### Table of net spin moment per atom and mean nearest-neighbour distance for crystals that contain ruthenium

The table lists net spin moment per atom and mean nearest-neighbour distance for 7 crystals that contain ruthenium. I calculated every value with PBE, running VASP.

| crystal | net moment per atom (μB) | mean nearest-neighbour distance (Å) |
|---|---|---|
| Sr3TiRu2O9 (Cmmm) | 0.248 | 2.130 |
| CoRu (CsCl type) | 0.839 | 2.532 |
| AlCdCoRu (P4mm) | 0.301 | 2.579 |
| SrRuO3 (P4/mmm) | 0.000 | 2.142 |
| NbRuO4 (P2_1/c) | 0.149 | 2.033 |
| FeRu (Cmmm) | 1.651 | 2.552 |
| ZrRuPb2O6 (I4/m) | 0.200 | 2.146 |

Crystals with a larger net spin moment per atom mostly have a larger mean nearest-neighbour distance as well, though not in every case. Sr3TiRu2O9 and SrRuO3 go the other way. The net spin moment per atom is 0.248 μB for Sr3TiRu2O9 and 0.000 μB for SrRuO3, so larger for Sr3TiRu2O9, but the mean nearest-neighbour distance of Sr3TiRu2O9 is smaller, 2.130 Å against 2.142 Å. A mean net spin moment per atom of 0.149 μB holds for the 4 crystals that contain oxygen, compared with 0.930 μB for the others. In terms of net spin moment per atom, the range runs from 0.000 μB for SrRuO3 up to 1.651 μB for FeRu.